The table below gives formation energy, density and volume per atom for 17 crystals that contain magnesium, calculated with PET-MAD-S 1.6+D3(BJ) using UPET. The column with the mean atomic mass was not calculated. It is simply worked out from the chemical formula.

```
crystal              structure  formation energy (eV/atom)  density (g/cm³)  volume per atom (Å³)  mean atomic mass (u)
MgCdI4                  P2_1/m                      −1.175             4.44                 40.15                107.39
Mg3Cd5Te8                   Pm                      −0.743             5.06                 33.94                103.49
MgAg2SnTe4                Aem2                      −0.361             5.46                 33.02                108.64
Cs2MgCdBr6               P-3m1                      −1.885             4.45                 32.91                 88.20
Mg2ZnCdTe4               P-4m2                      −0.802             4.77                 32.04                 92.10
Mg3Cd3Te5S                P31m                      −0.883             4.70                 31.79                 90.02
Mg4Te3Se                   R3m                      −1.145             3.72                 31.16                 69.87
Mg4Te2SeS                 Amm2                      −1.289             3.40                 28.26                 57.93
MgCd4Se4S                 Imm2                      −0.919             5.04                 27.06                 82.19
Mg5Zn3Te2Se6                P1                      −1.127             4.16                 26.10                 65.42
Mg6Te5Se                 P-3m1                      −1.079             4.83                 24.73                 71.90
Mg3CdSe2S2                  Cm                      −1.388             3.42                 24.69                 50.92
Mg2BrCl3                  P3m1                      −2.141             2.81                 23.12                 39.14
MgCl2                     R-3m                      −2.226             2.38                 22.14                 31.74
Mg2Ge             antifluorite                      −0.365             3.18                 21.09                 40.41
CsMgF3        cubic perovskite                      −3.518             4.89                 14.56                 42.84
CaMgF4                    Pmmn                      −3.985             3.36                 11.57                 23.40
```

The largest volume per atom here is that of MgCdI4, 40.15 Å³, and the smallest is that of CaMgF4, 11.57 Å³. As a rule, the volume per atom is larger where the mean atomic mass is higher. This is a tendency, not a strict law.

Mg6Te5Se and Mg4Te2SeS are an example where the tendency fails: the mean atomic mass of Mg6Te5Se is higher (71.90 u against 57.93 u), and still its volume per atom, 24.73 Å³, is smaller than the 28.26 Å³ found for Mg4Te2SeS. On average, the volume per atom is 31.80 Å³ for the 7 crystals that contain cadmium, and 23.57 Å³ for the rest.